## Computed maximum shift of a host atom and defect formation energy for a set of lithium interstitials

Below are 11 lithium interstitials. For each one, MACE calculations at the MACE-MPA-0 level give the maximum shift of a host atom and defect formation energy shown.

```
crystal   crystal structure                                                                    defect  max. shift of a host atom (Å)  defect formation energy (eV)
GaAl3N4               P-42m  Li interstitial, −3% biaxial strain in the (001) plane, cell of 33 atoms                          0.113                         1.306
LiSiNO               Pca2_1                                         Li interstitial, cell of 33 atoms                          0.840                         0.273
LiZnPS4                 I-4                                         Li interstitial, cell of 36 atoms                          0.142                        −1.708
Si                  diamond                                         Li interstitial, cell of 55 atoms                          0.089                         0.302
PbTe              rock salt                                         Li interstitial, cell of 33 atoms                          0.254                        −0.784
SnSe              rock salt                                         Li interstitial, cell of 33 atoms                          0.276                        −0.710
Mg3Zn2O5               R-3m                                         Li interstitial, cell of 41 atoms                          0.370                         1.927
Ge3N4                P6_3/m                                         Li interstitial, cell of 29 atoms                          0.134                        −0.919
AgSbTe2                R-3m                                         Li interstitial, cell of 29 atoms                          0.254                        −0.789
SiO2                 P3_121                                         Li interstitial, cell of 28 atoms                          0.195                        −0.746
HfO2               P4_2/nmc                                         Li interstitial, cell of 25 atoms                          0.144                         0.555
```

The maximum shift of a host atom is largest for the Li interstitial in LiSiNO, at 0.840 Å, and smallest for the Li interstitial in Si, at 0.089 Å. Knowing the defect formation energy of a crystal here tells you little about its maximum shift of a host atom. The mean maximum shift of a host atom is 0.387 Å for the 4 crystals that contain oxygen and 0.180 Å for the rest.